Results for crystals that contain zinc: band gap and effective electron mass

Each of the 13 crystals that contain zinc in the table was calculated with LDA in SIESTA, and the rows give the resulting band gap and effective electron mass. Before these calculations, the crystal structures had been relaxed with r2SCAN.

<table>
<tr><th>crystal</th><th>structure</th><th>band gap (eV)</th><th>electron mass (mₑ)</th></tr>
<tr><td>ZnAl2O4</td><td>spinel</td><td>4.19</td><td>0.4</td></tr>
<tr><td>ZnCO3</td><td>R-3c</td><td>3.71</td><td>0.7</td></tr>
<tr><td>Cs3ZnBr5</td><td>I4/mcm</td><td>3.53</td><td>0.3</td></tr>
<tr><td>Zn2SiO4</td><td>Pbam</td><td>2.60</td><td>0.3</td></tr>
<tr><td>Mg3Zn5S8</td><td>Pm</td><td>2.42</td><td>0.2</td></tr>
<tr><td>Mg3ZnS4</td><td>C2/m</td><td>1.57</td><td>0.3</td></tr>
<tr><td>Mg2Zn3O5</td><td>Imm2</td><td>1.57</td><td>0.2</td></tr>
<tr><td>ZnCd2WN4</td><td>Pc</td><td>1.54</td><td>0.8</td></tr>
<tr><td>MgZnCd4Te6</td><td>Cm</td><td>0.78</td><td>0.1</td></tr>
<tr><td>MgZnCd3Te5</td><td>R3m</td><td>0.76</td><td>0.1</td></tr>
<tr><td>Zn2Pb2SeS3</td><td>P3m1</td><td>0.64</td><td>0.7</td></tr>
<tr><td>Zn5PbTe6</td><td>P3m1</td><td>0.53</td><td>0.7</td></tr>
<tr><td>ZnAg2SnS4</td><td>Pmn2_1</td><td>0.36</td><td>0.1</td></tr>
</table>

Between the effective electron mass and the band gap, no consistent trend can be seen here. A mean band gap of 3.02 eV is found for the 4 crystals that contain oxygen, compared with 1.35 eV for all others. In the band gap column, the top value is found for ZnAl2O4 and the bottom value for ZnAg2SnS4, 4.19 eV and 0.36 eV respectively. Not all of the crystals here are known to be makeable. Some exist only on paper, and the calculations do not settle the question.